This screening covered 12 crystals of space group P4mm. Their elastic constant C13, formation energy and density were computed with MACE-MPA-0 in MACE and are collected in the table. These results say nothing about whether each crystal can be made, and some of them exist only on paper.

```
crystal     C13 (GPa)  formation energy (eV/atom)  density (g/cm³)
Fe2Co2NiPt        190                      -0.031           10.927
Fe2NiPt           169                      -0.118           11.753
TiCoCu2           127                      -0.130            7.659
VSiGe              85                      -0.256            6.140
YB5C               33                      -0.339            3.819
ZrTaNbRu3         165                      -0.379           11.053
TiAlCoNi          130                      -0.539            6.317
Al2CoPt3          154                      -0.658           13.760
TiNbCr2N2         116                      -0.960            6.915
Hf2Si2SeS          76                      -1.074            8.371
Mg2ZnCdO4         110                      -1.992            5.429
TiNbPb2O6          46                      -2.269            7.831
```

There is a general trend for the density and the elastic constant C13 to rise together, although it does not hold for every crystal. The rule does not hold for every pair. Although Hf2Si2SeS has the higher density (8.371 g/cm³, compared with 6.317 g/cm³ for TiAlCoNi), its elastic constant C13 of 76 GPa is lower than the 130 GPa of TiAlCoNi. The highest elastic constant C13 in the table, 190 GPa, is found for Fe2Co2NiPt. At the other end, YB5C has the lowest elastic constant C13, 33 GPa.